Calculated gap between filled and empty levels, change in volume per atom, substitution energy and distance to the site's neighbours for point defects in crystals that contain aluminium

Calculations with r2SCAN in VASP 6.6.1 gave gap between filled and empty levels, change in volume per atom, substitution energy and distance to the site's neighbours for 8 point defects in crystals that contain aluminium, as tabulated below.

```
crystal     crystal structure                      defect  gap between filled and empty levels (eV)  change in volume (%)  substitution energy (eV)  mean distance to neighbours (Å)
AlGa5N6                    R3  As-doped, cell of 48 atoms                                     2.179                   3.2                       3.4                            2.261
Li3AlGa2O6               C2/m  Zn-doped, cell of 48 atoms                                     0.000                   2.8                       5.0                            2.156
AlGa3P4                 P-4m2  Sb-doped, cell of 32 atoms                                     1.563                   2.3                       1.1                            2.555
Sc3AlN4                I4/mmm  In-doped, cell of 32 atoms                                     0.884                   2.3                       2.5                            2.317
GaAlSb2                    Pm  In-doped, cell of 24 atoms                                     0.753                   1.7                       0.1                            2.787
Ti3Al                P6_3/mmc  In-doped, cell of 24 atoms                                     0.000                   1.5                       0.5                            2.910
Al2GaSb3                 P3m1  Hg-doped, cell of 24 atoms                                     0.000                   1.0                       1.2                            2.774
AlCuTe2                 I-42d  Ge-doped, cell of 32 atoms                                     0.000                   0.9                       1.8                            2.760
```

In most pairs of crystals, the one with the larger change in volume per atom also has the larger gap between filled and empty levels. Zn-doped Li3AlGa2O6 and In-doped GaAlSb2 do not fit this pattern. Change in volume per atom is larger for Zn-doped Li3AlGa2O6 (2.8 % against 1.7 %), while its gap between filled and empty levels is smaller (0.000 eV against 0.753 eV).

Only neutral defects are considered. The atoms involved are exchanged with the pure elements.